Computed minimum direct gap, effective electron mass and effective hole mass across crystals of three elements

Listed below are the minimum direct gap, effective electron mass and effective hole mass of 9 crystals of three elements. The numbers come from calculations with AM05 as the method and VASP as the code. Structural relaxation was not part of these runs. It had been done before, with PBEsol. Mean atomic masses were worked out from the formulas and do not depend on the method of calculation.

```
crystal   structure  minimum direct gap (eV)  electron mass (mₑ)  hole mass (mₑ)  mean atomic mass (u)
Al2GaF9      P4/mmm                    5.882                0.67             2.6                    25
SrZrO3     P6_3/mmc                    3.366                0.65             1.6                    45
BaCa2S3       P-3m1                    2.446                0.41             0.5                    52
TiSiC2       P6_3mc                    0.993                0.36             0.7                    25
Mg3Zn2O5       R-3m                    2.422                0.32             1.2                    28
HfSiC2       P6_3mc                    1.050                0.31             0.4                    58
SnSiO4       I4_1md                    2.470                0.28             1.4                    35
YTlO3           R32                    1.413                0.27             2.0                    68
Zn5Te3S2        R3m                    0.380                0.12             0.2                    77
```

Of all crystals in the table, Al2GaF9 has the largest effective hole mass, at 2.6 mₑ, and Zn5Te3S2 the smallest, at 0.2 mₑ. The effective hole mass and the minimum direct gap move mostly in the same direction: a larger effective hole mass usually goes with a larger minimum direct gap. The effective hole mass of YTlO3 is larger than that of BaCa2S3, 2.0 mₑ compared with 0.5 mₑ, and still its minimum direct gap is smaller: 1.413 eV for YTlO3, 2.446 eV for BaCa2S3.